Calculated lattice parameter a, c-axis phonon-limited resistivity at 300 K, density and formation energy of crystals of space group P6_3/mmc that contain iridium

For 6 crystals of space group P6_3/mmc that contain iridium, the lattice parameter a, c-axis phonon-limited resistivity at 300 K, density and formation energy were calculated with PBEsol using the unnamed plane-wave code, and the results are collected in the following table.

```
crystal   a (Å)  c-axis phonon-limited resistivity at 300 K (μΩ cm)  density (g/cm³)  formation energy (eV/atom)
VIr3       5.40                                                 9.0             19.1                      -0.514
NbIr3      5.52                                                 6.7             19.0                      -0.628
ZrIr3      5.60                                                18.0             18.1                      -0.674
Cu3Ir      5.17                                                17.5             13.1                       0.169
Ta2Al3Ir   5.12                                                31.5             11.6                      -0.563
Nb2Al3Ir   5.16                                                27.7              8.3                      -0.615
```

- Of the crystals listed, Ta2Al3Ir has the highest c-axis phonon-limited resistivity at 300 K (31.5 μΩ cm), while the lowest c-axis phonon-limited resistivity at 300 K belongs to NbIr3 (6.7 μΩ cm).
- Sorting the crystals by c-axis phonon-limited resistivity at 300 K reveals a general tendency for the density to be lower where the c-axis phonon-limited resistivity at 300 K is higher.
- The trend does not hold for every pair. For VIr3 the c-axis phonon-limited resistivity at 300 K is 9.0 μΩ cm, higher than the 6.7 μΩ cm of NbIr3, but the density of VIr3 is 19.1 g/cm³, which is higher than the 19.0 g/cm³ found for NbIr3.